## Calculated mean nearest-neighbour distance, density of states near the Fermi level, surface energy and work function of films that contain hafnium

Below are 9 films that contain hafnium with their mean nearest-neighbour distance, density of states near the Fermi level, surface energy and work function, each calculated with PBE using the unnamed plane-wave code.

| crystal | crystal structure | film | mean nearest-neighbour distance (Å) | DOS within 0.2 eV of the Fermi level (states/eV per atom) | surface energy (J/m²) | work function (eV) |
|---|---|---|---|---|---|---|
| ZrHfN2(010) | C2/m | 6.4 Å | 2.146 | 0.62 | 2.391 | 3.807 |
| HfNbAl6(010) | C2/m | 9.7 Å | 2.714 | 0.52 | 1.875 | 4.261 |
| Hf2TiWC4(010) | C2/m | 4.8 Å | 2.138 | 0.49 | 3.300 | 3.813 |
| HfWN2(11-20) | P-6m2 | 8.8 Å | 2.128 | 0.48 | 2.304 | 4.207 |
| HfWO4(010) | Cmmm | 3.5 Å | 2.004 | 0.47 | 1.032 | 4.711 |
| HfNb2VC4(11-20) | R3m | 7.9 Å | 2.099 | 0.42 | 3.029 | 3.713 |
| HfSi2(110) | Cmcm | 14.3 Å | 2.538 | 0.35 | 1.819 | 3.220 |
| HfTaC2(11-20) | R-3m | 8.0 Å | 2.176 | 0.28 | 3.383 | 3.690 |
| HfC(110) | rock salt | 6.6 Å | 2.171 | 0.24 | 3.442 | 3.296 |

The density of states near the Fermi level is highest for ZrHfN2(010), with 0.62 states/eV per atom, and lowest for HfC(110), with 0.24 states/eV per atom. Crystals with a higher density of states near the Fermi level mostly have a larger work function as well, though the trend is not strict. The trend does not hold for ZrHfN2(010) and HfWO4(010). With 0.62 states/eV per atom against 0.47 states/eV per atom, ZrHfN2(010) has the higher density of states near the Fermi level, and still its work function, at 3.807 eV, is smaller than that of HfWO4(010), at 4.711 eV. Averaged over the 4 crystals that contain carbon, the density of states near the Fermi level is 0.36 states/eV per atom. For the rest of the table it is 0.49 states/eV per atom.